# Calculated density and lattice parameter a of crystals of space group I4/mcm that contain sulfur

For each of 7 crystals of space group I4/mcm that contain sulfur, the table gives the density and lattice parameter a, computed with PET-OMat-S using the UPET code.

```
crystal,density (g/cm³),a (Å)
TlS,7.08,7.9677
InS,4.63,7.9363
NaGaS2,3.13,7.3387
CdPbS2,6.86,7.3323
HgPbS2,8.33,7.3131
MgPbS2,5.53,7.2774
BePbS2,5.95,7.1598
```

Plotting the lattice parameter a against the density for these crystals would give a scatter with no clear trend. Of all the crystals here, TlS has the largest lattice parameter a, at 7.9677 Å, and BePbS2 the smallest lattice parameter a, at 7.1598 Å.